# Computed formation energy and volume per atom for crystals that contain indium

Below are 8 crystals that contain indium with their formation energy and volume per atom. The values come from calculations with PBE, run in GPAW. The mean atomic mass needs no calculation. The formula alone fixes it.

| crystal | mean atomic mass (u) | formation energy (eV/atom) | volume per atom (Å³) |
|---|---|---|---|
| ZrIn2N3 (Immm) | 60 | -0.18 | 13.4 |
| InH2F (P4/mmm) | 34 | -0.61 | 15.6 |
| In3Cu4Sn (Pmm2) | 90 | 0.02 | 18.3 |
| Lu2Ga3In3 (Pmm2) | 113 | -0.37 | 21.6 |
| In2Ag3Au3Sn (P3m1) | 140 | -0.05 | 23.3 |
| Ga3InTe4 (I422) | 104 | -0.27 | 29.6 |
| GaIn3Sb2As2 (P-4m2) | 101 | -0.19 | 31.2 |
| In3Te4 (Fd-3m) | 122 | -0.24 | 35.3 |

A higher mean atomic mass goes with a larger volume per atom in most cases here. An exception is Lu2Ga3In3. It has a higher mean atomic mass than GaIn3Sb2As2 (113 u and 101 u), yet a smaller volume per atom (21.6 Å³ and 31.2 Å³). The volume per atom ranges from 13.4 Å³ for ZrIn2N3 to 35.3 Å³ for In3Te4.